Computed density of states near the Fermi level and substitution energy for ruthenium-doped crystals

The density of states near the Fermi level and substitution energy of 10 ruthenium-doped crystals were computed with r2SCAN. The unnamed code was used for all runs, and the table shows the results.

| crystal | crystal structure | defect | DOS within 0.4 eV of the Fermi level (states/eV per atom) | substitution energy (eV) |
|---|---|---|---|---|
| LuOs3B2 | P6/mmm | Ru-doped, cell of 36 atoms | 0.55 | -0.3 |
| TaCo2 | cubic Laves | Ru-doped, cell of 24 atoms | 1.01 | -0.1 |
| Rh | fcc | Ru-doped, cell of 27 atoms | 1.30 | -0.1 |
| Os | hcp | Ru-doped, cell of 36 atoms | 0.57 | 0.0 |
| ThIr3B2 | P6/mmm | Ru-doped, cell of 36 atoms | 0.38 | 0.2 |
| BaIn9Ir2 | P6/mmm | Ru-doped, cell of 24 atoms | 0.21 | 0.3 |
| PaIr3 | P4/mmm | Ru-doped, +2.4% biaxial strain in the (001) plane, cell of 32 atoms | 0.53 | 0.5 |
| TiCoNiSi6 | P3m1 | Ru-doped, cell of 36 atoms | 0.28 | 0.7 |
| MoP2 | Cmc2_1 | Ru-doped, cell of 36 atoms | 0.17 | 0.8 |
| NbN | WC type | Ru-doped, cell of 36 atoms | 0.15 | 3.8 |

Ru-doped NbN has the highest substitution energy in the table, 3.8 eV. Ru-doped LuOs3B2 has the lowest, -0.3 eV. The density of states near the Fermi level and the substitution energy tend to move in opposite directions. A higher density of states near the Fermi level usually comes with a lower substitution energy. Ru-doped TaCo2 and Ru-doped LuOs3B2 break the tendency. With 1.01 states/eV per atom, Ru-doped TaCo2 has a higher density of states near the Fermi level than Ru-doped LuOs3B2, which has 0.55 states/eV per atom. Yet the substitution energy of Ru-doped TaCo2, -0.1 eV, is higher than that of Ru-doped LuOs3B2, -0.3 eV. Each defect is neutral. Its energy is given for atoms exchanged with the pure elements.